The table lists substitution energy, density of states near the Fermi level and distance to the site's neighbours for 9 point defects in crystals that contain selenium. All values are calculated with HSE06 in the unnamed plane-wave code.

| crystal | crystal structure | defect | substitution energy (eV) | DOS within 0.4 eV of the Fermi level (states/eV per atom) | mean distance to neighbours (Å) |
|---|---|---|---|---|---|
| Cu3AsSe4 | I-42m | S-doped, cell of 32 atoms | -0.08 | 0.04 | 2.292 |
| Cu2GeSe2S | Imm2 | Ga-doped, cell of 30 atoms | -0.98 | 0.14 | 2.390 |
| Nb3Se4 | P6_3/m | P-doped, cell of 42 atoms | 0.17 | 0.31 | 2.606 |
| In2Ni3Se2 | R-3m | Pt-doped, cell of 28 atoms | -0.31 | 0.31 | 2.414 |
| Cu3BiSe4 | I-42m | Zr-doped, cell of 32 atoms | -3.13 | 0.32 | 2.555 |
| Pd3Se4 | I4_1/amd | Cl-doped, cell of 28 atoms | 0.22 | 0.35 | 2.602 |
| PdSe2 | Pa-3 | In-doped, cell of 24 atoms | 0.06 | 0.43 | 2.793 |
| TiSe | NiAs type | I-doped, cell of 36 atoms | 2.57 | 0.45 | 2.814 |
| Ti5Se4 | I4/m | Te-doped, cell of 27 atoms | 1.02 | 0.54 | 2.747 |

Where distance to the site's neighbours is larger, substitution energy is mostly higher as well. Zr-doped Cu3BiSe4 and S-doped Cu3AsSe4 go against this. Zr-doped Cu3BiSe4 has the larger distance to the site's neighbours (2.555 Å against 2.292 Å) but a lower substitution energy (-3.13 eV against -0.08 eV).